Here are 10 crystals that contain niobium with their mean nearest-neighbour distance and density. The values come from MACE-MPA-0 calculations run in MACE. Mean atomic mass is listed for reference. It follows from the formula.

| crystal | mean nearest-neighbour distance (Å) | mean atomic mass (u) | density (g/cm³) |
|---|---|---|---|
| TiTaNb2Re4 (P2/m) | 2.695 | 145 | 15.04 |
| TaNb3 (Fm-3m) | 2.874 | 115 | 10.44 |
| Nb3Sb (Pm-3n) | 2.738 | 100 | 8.83 |
| Nb2Ru9Mo (P4/mmm) | 2.735 | 99 | 11.08 |
| TiNbRu2 (Heusler) | 2.707 | 86 | 9.32 |
| Ta2NbN3 (Cm) | 2.218 | 83 | 12.61 |
| Ta2NbC3 (Pmc2_1) | 2.176 | 82 | 11.05 |
| Ta3NbO8 (Cm) | 1.978 | 64 | 7.82 |
| NbAlCd2S6 (R3) | 2.421 | 54 | 4.20 |
| ZrNb2CrN4 (Cm) | 2.162 | 48 | 7.33 |

Density and mean atomic mass tend to move together here. The crystals with a higher density mostly show a higher mean atomic mass. Compare Ta2NbN3 and TaNb3: Ta2NbN3 has a density of 12.61 g/cm³ and TaNb3 one of 10.44 g/cm³, so Ta2NbN3 has the higher density. Its mean atomic mass is lower, though: 83 u for Ta2NbN3, 115 u for TaNb3.

Why is TaNb3 less dense than Ta2NbN3 when its atoms are heavier? They take up more room, 18.27 Å³ per atom compared with 10.91 Å³. Since density is the mean atomic mass divided by the volume per atom, that is enough to explain it. TiTaNb2Re4 has the highest density in the table at 15.04 g/cm³, and NbAlCd2S6 the lowest at 4.20 g/cm³. Splitting the table: 5 crystals contain tantalum, and their mean density is 11.39 g/cm³, against 8.15 g/cm³ for the remaining ones.